Computed densities of states near the Fermi level for crystals that contain aluminium

The table reports densities of states near the Fermi level for 16 crystals that contain aluminium. These values were not measured but calculated, with PBEsol in CP2K. Prior to these calculations, the structures were relaxed with r2SCAN. The mean atomic mass listed in the table is obtained from the formula alone, not from the calculations.

```
crystal     structure  mean atomic mass (u)  DOS within 0.2 eV of the Fermi level (states/eV per atom)
Ta2AlW       P4_2/mmc                143.18                                                        1.2
TaNb2Al2W3         C2                121.53                                                        1.0
AlWMo2       P4_2/mmc                100.68                                                        0.4
HfTaAlC         P-6m2                 99.61                                                        0.3
TiAlAu       P6_3/mmc                 90.61                                                        0.9
Hf2Al3           Fdd2                 87.59                                                        0.5
NbAl5Ir2       I4/mmm                 76.53                                                        0.1
AlMo             P3m1                 61.47                                                        0.9
Ba2AlOsO6       Fm-3m                 58.79                                                        0.2
Sr3Al2Si2        Immm                 53.28                                                        0.3
Ti2TaAl6         C222                 48.73                                                        1.1
TiAlNi2       Heusler                 48.06                                                        0.9
Ti4Al5Ag       P4/mmm                 43.42                                                        0.7
TiAl2Co        P4/mmm                 40.19                                                        0.8
Cr2AlC       P6_3/mmc                 35.75                                                        0.8
Ti2AlC       P6_3/mmc                 33.68                                                        0.4
```

The density of states near the Fermi level is highest for Ta2AlW (1.2 states/eV per atom) and lowest for NbAl5Ir2 (0.1 states/eV per atom). The density of states near the Fermi level and the mean atomic mass do not appear to be related in any systematic way here. Averaged over the 4 crystals that contain tantalum, the density of states near the Fermi level is 0.9 states/eV per atom. For the other crystals, the average is 0.6 states/eV per atom.